### Band gaps for a set of crystals of space group F-43m

The band gaps of 11 crystals of space group F-43m were computed with the unnamed code, using HSE06, and are shown in the following table. Before these calculations, all structures were relaxed with PBE. One column, the mean atomic mass, comes from the formula rather than from the calculations.

| crystal | band gap (eV) | mean atomic mass (u) |
|---|---|---|
| NbTeS | 0.00 | 84.19 |
| MoTeS | 0.00 | 85.20 |
| SrLaCuTeO6 | 0.00 | 51.37 |
| ReTeS | 0.58 | 115.29 |
| HgSO4 | 3.40 | 49.44 |
| BaHfTiSnO6 | 3.52 | 57.84 |
| KNaTaAsO6 | 3.65 | 41.40 |
| BaCaHfTiO6 | 3.99 | 49.98 |
| NaSrLaTeO6 | 5.12 | 47.31 |
| CaSO4 | 6.54 | 22.69 |
| BeSO4 | 7.84 | 17.51 |

The mean band gap is 4.26 eV for the 8 crystals that contain oxygen and 0.19 eV for all others. Crystals with a larger band gap mostly have a lower mean atomic mass. One exception is ReTeS. Its band gap is larger than that of NbTeS (0.58 eV against 0.00 eV), and still its mean atomic mass, at 115.29 u, is higher than that of NbTeS, at 84.19 u.

It should be remembered that not all of these crystals need be makeable. The calculations do not decide this, and some exist only on paper.